## Volume per atom and density of states near the Fermi level of crystals of space group P-3m1

Using VASP 6.6.1 with PBEsol, we calculated the volume per atom and density of states near the Fermi level of 7 crystals of space group P-3m1. The table summarises these values.

```
crystal,volume per atom (Å³),DOS within 0.2 eV of the Fermi level (states/eV per atom)
Be3Sb2,16.8,0.210
HfTaC2,12.2,0.290
ZrWN2,10.9,0.293
MgAl2,18.2,0.414
Au3Bi2,23.6,0.494
La2CdPd4Pb,21.5,0.583
VPtTe4,24.9,0.618
```

For the density of states near the Fermi level, the two extremes are VPtTe4, at 0.618 states/eV per atom, and Be3Sb2, at 0.210 states/eV per atom. There is a general tendency for the volume per atom to be larger in crystals whose density of states near the Fermi level is higher. An exception appears with ZrWN2 and Be3Sb2. The volume per atom of ZrWN2 is smaller (10.9 Å³, against 16.8 Å³ for Be3Sb2), even though ZrWN2 has the higher density of states near the Fermi level (0.293 states/eV per atom, against 0.210 states/eV per atom).